Point defects in crystals that contain aluminium: calculated outward shift of the neighbours and defect formation energy

For 12 point defects in crystals that contain aluminium, the outward shift of the neighbours and defect formation energy were calculated with PET-OMat-S, using UPET. The results are given in the table below.

| crystal | crystal structure | defect | mean outward shift of neighbours (Å) | defect formation energy (eV) |
|---|---|---|---|---|
| YAl2N3 | Cmc2_1 | N vacancy (3-fold site), cell of 35 atoms | -0.022 | 3.7 |
| Al7Cu | C2/m | Cu-on-Al antisite (site 2 of 4), cell of 32 atoms | -0.036 | -0.2 |
| AlB5N6 | R3 | B vacancy (site 1 of 3), cell of 47 atoms | 0.150 | 7.4 |
| Zr4Al2CN | P-3m1 | Al vacancy, cell of 31 atoms | -0.009 | 2.4 |
| AlP | zinc blende | Al vacancy, cell of 31 atoms | -0.042 | 4.1 |
| Ti2NbAl9 | C2/m | Ti vacancy, cell of 35 atoms | -0.016 | 2.3 |
| AlGa4Sb5 | R3m | Sb vacancy (site 5 of 5), cell of 29 atoms | -0.290 | 3.0 |
| GaAlP2 | Cm | P vacancy (site 2 of 4), cell of 31 atoms | -0.129 | 3.5 |
| TiAl | WC type | Al-on-Ti antisite, cell of 36 atoms | 0.029 | -0.9 |
| AlGa3AsP3 | R3m | P vacancy (site 2 of 3), cell of 31 atoms | -0.102 | 3.1 |
| AlGaInN3 | Cm | N vacancy (next to 1 Ga and 3 In), cell of 35 atoms | -0.097 | 1.0 |
| AlGa2InAs4 | Pm | Ga-on-Al antisite, cell of 32 atoms | 0.011 | 0.3 |

The defect formation energy ranges from -0.9 eV for the Al-on-Ti antisite in TiAl to 7.4 eV for the B vacancy in AlB5N6. In this set of crystals, the defect formation energy does not follow the outward shift of the neighbours in any recognizable way. Each defect is taken to be neutral, and its energy is referred to the pure elements as the source and sink of atoms.